Listed below are 9 point defects in crystals that contain aluminium together with their change in volume per atom and distance to the site's neighbours. All values were calculated with HSE06 using the unnamed code.

```
crystal    crystal structure                      defect  change in volume (%)  mean distance to neighbours (Å)
Al2Pd           antifluorite                    6.25% Pt                   0.0                           2.5509
TaNb3Al12               P2/m  Ga-doped, cell of 32 atoms                   0.0                           2.8210
AlP              zinc blende  Cl-doped, cell of 54 atoms                   0.2                           2.6440
AlRu               CsCl type  Pd-doped, cell of 32 atoms                   0.3                           2.6314
Al2Ru                 I4/mmm  Cd-doped, cell of 48 atoms                   1.0                           2.8390
Al                    I4/mmm  In-doped, cell of 36 atoms                   1.7                           2.9310
AlB2                  P6/mmm   P-doped, cell of 72 atoms                   2.5                           1.8577
AlNi               CsCl type  Bi-doped, cell of 32 atoms                   5.7                           2.7439
Al2Cu                 I4/mcm                      25% Cd                   8.1                           2.7220
```

Between distance to the site's neighbours and change in volume per atom, no clear connection can be made out for these crystals.